Using r2SCAN in VASP, we computed the band gaps of 8 crystals that contain oxygen. The table summarizes what came out. Keep in mind that the geometries come from an earlier relaxation with PBEsol. The mean atomic mass follows from the formula, so it does not depend on the method used.

```
crystal          structure  mean atomic mass (u)  band gap (eV)
P2SO2               I4/mmm                    25          0.000
HfNb3O8               C222                    49          0.000
BaSrV2O6            P4/mmm                    42          0.000
SrRuO3    cubic perovskite                    47          0.000
TaVCdO6                 Cm                    49          2.270
BaSrO2              P4/mmm                    64          2.519
CaTiO3              I4/mcm                    27          2.803
Cd2SeSO6                Pm                    43          2.990
```

In this table, band gap and mean atomic mass show no clear relation to each other.